The work function, mean nearest-neighbour distance, density of states near the Fermi level and surface energy of films that contain niobium

Using GPAW at the PBE level, we have calculated the work function, mean nearest-neighbour distance, density of states near the Fermi level and surface energy of 10 films that contain niobium, and the table below sets them side by side.

| crystal | crystal structure | film | work function (eV) | mean nearest-neighbour distance (Å) | DOS within 0.2 eV of the Fermi level (states/eV per atom) | surface energy (J/m²) |
|---|---|---|---|---|---|---|
| TaNbCN(010) | Cm | 7.5 Å | 4.17 | 2.1379 | 0.7 | 2.8 |
| Ta3NbC4(110) | P4/mmm | 4.5 Å | 3.31 | 2.1539 | 0.3 | 1.7 |
| TaNbC2(010) | C2/m | 9.5 Å | 3.90 | 2.1688 | 0.4 | 3.1 |
| NbMnAs2(10-10) | P-3m1 | 9.3 Å | 4.74 | 2.5053 | 0.7 | 1.0 |
| TaNbSi(11-20) | P3m1 | 8.4 Å | 4.18 | 2.5078 | 0.8 | 2.1 |
| NbV(100) | Cmmm | 6.4 Å | 3.62 | 2.5820 | 1.5 | 2.4 |
| TaNbSe8(100) | P422 | 18.0 Å | 5.26 | 2.5943 | 0.3 | 0.0 |
| NbWSi2Ge2(010) | Amm2 | 7.0 Å | 4.29 | 2.5997 | 0.7 | 1.9 |
| NbW2(001) | I4/mmm | 4.8 Å | 3.94 | 2.6784 | 2.0 | 4.2 |
| NbGa3(100) | I4/mmm | 7.7 Å | 4.39 | 2.6934 | 0.6 | 1.5 |

In the table, NbW2(001) has the highest surface energy and TaNbSe8(100) the lowest, with values of 4.2 J/m² and 0.0 J/m² respectively. In most cases, a crystal with a higher surface energy has a smaller work function, though this should be read as a tendency rather than a strict rule. Looking closely, TaNbCN(010) and Ta3NbC4(110) do not fit the pattern. The surface energy is 2.8 J/m² for TaNbCN(010) and 1.7 J/m² for Ta3NbC4(110), while the work function is 4.17 eV for TaNbCN(010) and 3.31 eV for Ta3NbC4(110), so the work function of TaNbCN(010) is larger.